# Minimum optical phonon frequency and Young's modulus of crystals of space group Fm-3m

Calculations with EAM in LAMMPS supply the minimum optical phonon frequency and Young's modulus of 11 crystals of space group Fm-3m, which the following table sets side by side.

```
crystal,min. optical phonon at Γ (cm⁻¹),Young's modulus (GPa)
Cu7Au,60.54,73.98
Fe7Cu,92.19,81.51
AlAg7,63.38,82.41
Al7Pt,93.69,113.85
AuPt7,61.45,147.56
Fe3Pd,207.47,177.91
FeNi6Pt,90.13,195.10
Ni7Pd,111.29,198.21
CoNi6Pt,98.47,202.49
NiW3,178.70,301.32
FeW3,188.86,323.44
```

No crystal here has a minimum optical phonon frequency above that of Fe3Pd, 207.47 cm⁻¹, and none falls below that of Cu7Au, 60.54 cm⁻¹. Where the minimum optical phonon frequency is higher, the Young's modulus tends to be higher too.

The trend does not hold for Fe7Cu and AuPt7. The minimum optical phonon frequency of Fe7Cu (92.19 cm⁻¹) exceeds that of AuPt7 (61.45 cm⁻¹), while the Young's modulus of Fe7Cu (81.51 GPa) is lower than the 147.56 GPa of AuPt7. The 4 crystals that contain iron have a mean minimum optical phonon frequency of 144.66 cm⁻¹, while the others average 95.36 cm⁻¹.